Results for films with (110) faces: surface energy and ionisation energy

Listed below are 9 films with (110) faces together with their surface energy and ionisation energy. Each value comes from a calculation with PBE in VASP 6.6.1.

| crystal | crystal structure | film | surface energy (J/m²) | ionisation energy (eV) |
|---|---|---|---|---|
| InN(110) | zinc blende | 5.3 Å | 1.303 | 5.1 |
| SnSeS(110) | Imma | 13.5 Å | 0.244 | 5.8 |
| LiZnN(110) | half-Heusler | 7.0 Å | 0.900 | 2.9 |
| Sn4PbTe5(110) | I4/mmm | 6.4 Å | 0.086 | 4.1 |
| Pb2SeS(110) | P4mm | 15.3 Å | 0.187 | 4.5 |
| PbTe(110) | rock salt | 9.3 Å | 0.217 | 4.8 |
| GaN(110) | zinc blende | 6.4 Å | 1.679 | 5.8 |
| GePb(110) | zinc blende | 4.5 Å | 0.397 | 4.3 |
| Al2Ga2PN3(110) | Fmm2 | 7.2 Å | 1.800 | 4.3 |

The ionisation energy does not follow the surface energy in any clear way across this set.